## Band gaps for a set of crystals that contain indium

Below are 7 crystals that contain indium with their band gaps, as calculated using the unnamed code with PBE0+D3(BJ). Before these calculations, all structures were relaxed using r2SCAN. Mean atomic masses were derived from the formulas, not obtained from the calculations.

| crystal | structure | band gap (eV) | mean atomic mass (u) |
|---|---|---|---|
| AlGa2InSb4 | R3m | 0.95 | 96 |
| GaInAs2 | Amm2 | 1.28 | 84 |
| AlGa2InAs4 | R3m | 1.39 | 73 |
| Ga4In4As3P5 | Amm2 | 2.00 | 70 |
| GaInP2 | Amm2 | 2.49 | 62 |
| AlGa2InP4 | R3m | 2.45 | 51 |
| YGa6InN8 | C2/m | 1.56 | 46 |

Where band gap is larger, mean atomic mass is usually lower. One exception: GaInP2 has the larger band gap (2.49 eV against 1.56 eV for YGa6InN8), yet its mean atomic mass (62 u) is higher than that of YGa6InN8 (46 u). Each step in AlGa2InP4 2.45 eV, AlGa2InAs4 1.39 eV, AlGa2InSb4 0.95 eV swaps one element for a heavier member of the same group, and each step lowers the band gap. The 3 crystals that contain phosphorus have a mean band gap of 2.31 eV. The others average 1.29 eV.